### Computed change in volume per atom and distance to the site's neighbours of point defects in crystals that contain silicon

The table below lists the change in volume per atom and distance to the site's neighbours of 9 point defects in crystals that contain silicon, all calculated with PBEsol in the unnamed plane-wave code.

| crystal | crystal structure | defect | change in volume (%) | mean distance to neighbours (Å) |
|---|---|---|---|---|
| Si5GeN8 | I-4 | 10% In | 4.40 | 2.09 |
| W3Si4Ge2 | C2/m | 6.25% Ga | 0.42 | 2.66 |
| V3Si | P4_2/mmc | 16.7% Ta, +1.5% biaxial strain in the (001) plane | 3.61 | 2.76 |
| NiSi2 | fluorite | Re-doped, cell of 48 atoms | 0.25 | 2.55 |
| Si3As4 | P31c | Ga-doped, cell of 28 atoms | 0.39 | 2.47 |
| Si | Cmcm | Mo-doped, cell of 36 atoms | 0.91 | 2.42 |
| HfSiSe | P4/nmm | Br-doped, −1% biaxial strain in the (001) plane, cell of 48 atoms | 0.35 | 2.76 |
| SiC2N4 | Pn-3m | 12.5% Sn | −1.98 | 2.00 |
| Y2Sc2Si3 | P-6m2 | P-doped, cell of 28 atoms | 1.01 | 2.90 |

Si5GeN8 with 10% In has the largest change in volume per atom in the table, at 4.40 %, while SiC2N4 with 12.5% Sn has the smallest change in volume per atom, at −1.98 %. Across these crystals, the change in volume per atom and the distance to the site's neighbours do not appear to be related in any obvious way.